We calculated the Fermi velocities of 11 crystals of two elements with PBE in CP2K. The results are collected in the table. The mean atomic mass is not a calculated result but follows directly from the formula.

| crystal | mean Fermi velocity (×10⁵ m/s) | mean atomic mass (u) |
|---|---|---|
| TiH (P4_2/mmc) | 2.45 | 24.4 |
| CrCo (P4/mmm) | 3.79 | 55.5 |
| NbP (wurtzite) | 2.54 | 61.9 |
| Ni2Mo (Immm) | 3.75 | 71.1 |
| AlSb (I4_1/amd) | 10.53 | 74.4 |
| VMo3 (Cmmm) | 5.96 | 84.7 |
| PdSe (zinc blende) | 5.95 | 92.7 |
| InSe (rock salt) | 8.07 | 96.9 |
| FePt (P4/mmm) | 4.96 | 125.5 |
| PtGe (zinc blende) | 9.09 | 133.9 |
| ZnPb (R-3m) | 13.43 | 136.3 |

As a tendency, the mean atomic mass is higher for the crystals with a higher Fermi velocity. AlSb and FePt run against this tendency. The Fermi velocity is 10.53 ×10⁵ m/s for AlSb and 4.96 ×10⁵ m/s for FePt, but the mean atomic mass of AlSb, 74.4 u, is lower than that of FePt, 125.5 u.